# Point defects in crystals that contain rubidium: maximum gap near the Fermi level and maximum atomic spin moment

Calculations with PBEsol in VASP supplied the maximum gap near the Fermi level and maximum atomic spin moment for the 8 point defects in crystals that contain rubidium listed here. The geometries were not optimised in these calculations but taken from an earlier relaxation with PBE.

```
crystal      crystal structure                                                                    defect  max. gap near the Fermi level (eV)  max. spin moment of an atom (μB)
RbBiF6                     R-3  F interstitial, +2% biaxial strain in the (0001) plane, cell of 25 atoms                               5.062                             0.450
RbAlSiO4                  P6_3                                              Rb vacancy, cell of 41 atoms                               4.549                             0.061
RbKIBr                  P4/mmm                                               I vacancy, cell of 31 atoms                               3.199                             0.009
Rb2CaSnCl6                  R3                                Rb vacancy (site 1 of 2), cell of 29 atoms                               3.005                             0.299
Rb3NbO8                  I-42m                                Rb vacancy (8-fold site), cell of 23 atoms                               2.590                             0.098
RbKAl2Ge2O8                 P3                                                                   12.5% H                               2.060                             0.274
RbLuSO                     R3m                                         Rb interstitial, cell of 29 atoms                               1.911                             0.047
Rb2TeCl6                 Fm-3m                                         Cl interstitial, cell of 37 atoms                               1.683                             0.364
```

In this table, the maximum atomic spin moment and the maximum gap near the Fermi level show no clear relation to each other. Of all the entries, the F interstitial in RbBiF6 shows the largest maximum gap near the Fermi level and the Cl interstitial in Rb2TeCl6 the smallest: 5.062 eV against 1.683 eV.